### Crystals of two elements compared by Fermi velocity and density of states near the Fermi level

We calculate the Fermi velocity and density of states near the Fermi level of 11 crystals of two elements with PBE+SOC, using FLEUR, and collect the results in the table below. The structures come from a prior relaxation with PBEsol.

| crystal | mean Fermi velocity (×10⁵ m/s) | DOS within 0.2 eV of the Fermi level (states/eV per atom) |
|---|---|---|
| IrMo (R-3m) | 5.98 | 0.814 |
| InSb (rock salt) | 9.95 | 0.551 |
| ZrS (P4/nmm) | 5.36 | 0.622 |
| TaNb3 (P4/mmm) | 4.73 | 1.480 |
| ScSb (rock salt) | 6.78 | 0.185 |
| TaPd3 (I4/mmm) | 5.27 | 0.356 |
| NbRe2 (I4/mmm) | 5.98 | 0.772 |
| NiSi2 (fluorite) | 6.64 | 0.294 |
| ZnHg3 (Cu3Au type) | 11.81 | 0.330 |
| InAs (rock salt) | 8.02 | 0.562 |
| TaCo3 (Cu3Au type) | 2.67 | 0.907 |

The density of states near the Fermi level mostly decreases as the Fermi velocity increases: a higher Fermi velocity usually comes with a lower density of states near the Fermi level. Compared with NiSi2, InSb has a higher Fermi velocity (9.95 ×10⁵ m/s against 6.64 ×10⁵ m/s) but a higher density of states near the Fermi level (0.551 states/eV per atom against 0.294 states/eV per atom), contrary to the trend.